Below are density of states near the Fermi level and Fermi velocity of 11 crystals of two elements. None of the values is measured. They were computed in GPAW 26.7.0 with LDA. Before these calculations, each structure was relaxed with r2SCAN.

| crystal | DOS within 0.2 eV of the Fermi level (states/eV per atom) | mean Fermi velocity (×10⁵ m/s) |
|---|---|---|
| TaCo (WC type) | 1.578 | 2.631 |
| V3Re (P4/mmm) | 1.069 | 3.920 |
| Ag2O (CdI2 type) | 0.611 | 3.956 |
| MoB2 (P6/mmm) | 0.498 | 6.373 |
| AlCo (CsCl type) | 0.435 | 3.239 |
| TiPt3 (Cu3Au type) | 0.401 | 2.584 |
| AuSn (NiAs type) | 0.324 | 11.411 |
| TaZn3 (Cu3Au type) | 0.323 | 5.828 |
| TaB2 (P6/mmm) | 0.320 | 9.057 |
| BP (NiAs type) | 0.269 | 10.473 |
| Au3Si (Fm-3m) | 0.183 | 11.673 |

The highest density of states near the Fermi level belongs to TaCo, at 1.578 states/eV per atom. The lowest belongs to Au3Si, at 0.183 states/eV per atom. Sorting by Fermi velocity roughly reverses the order by density of states near the Fermi level. The crystals with a higher Fermi velocity mostly show a lower density of states near the Fermi level. The trend fails for V3Re and TiPt3. By Fermi velocity, V3Re is ahead: 3.920 ×10⁵ m/s against 2.584 ×10⁵ m/s. By density of states near the Fermi level, the result is higher for V3Re: 1.069 states/eV per atom against 0.401 states/eV per atom. TaCo and TiPt3 have nearly the same Fermi velocity: 2.631 ×10⁵ m/s and 2.584 ×10⁵ m/s. Their densities of states near the Fermi level differ clearly: 1.578 states/eV per atom and 0.401 states/eV per atom.